Table of calculated formation energy and volume per atom for crystals of space group Cc

For 10 crystals of space group Cc, the formation energy and volume per atom were calculated with MACE-MPA-0. The calculations were performed with MACE 0.3.16, and the results are collected in the table. The mean atomic mass depends only on the chemical formula and is therefore not a result of the calculations.

```
crystal   mean atomic mass (u)  formation energy (eV/atom)  volume per atom (Å³)
AlGa2N3                  34.74                      -0.837                11.328
SiO2                     20.03                      -2.981                15.825
TiSiO4                   23.32                      -3.048                19.432
Zn4SiS6                  43.81                      -0.712                20.369
Al2AsP                   39.96                      -0.558                21.942
Ga3As2P                  65.00                      -0.385                22.634
SnO2                     50.24                      -1.476                23.065
Si3Ge4Sn                 61.69                       0.062                23.412
Si2Ge3Sn                 65.46                       0.062                23.863
GaInTe3                 113.47                      -0.344                34.459
```

The volume per atom ranges from 11.328 Å³ for AlGa2N3 to 34.459 Å³ for GaInTe3. In general, a larger volume per atom is accompanied by a higher mean atomic mass. An exception to this trend is SiO2: its volume per atom is larger than that of AlGa2N3 (15.825 Å³ vs 11.328 Å³), yet its mean atomic mass is lower (20.03 u vs 34.74 u).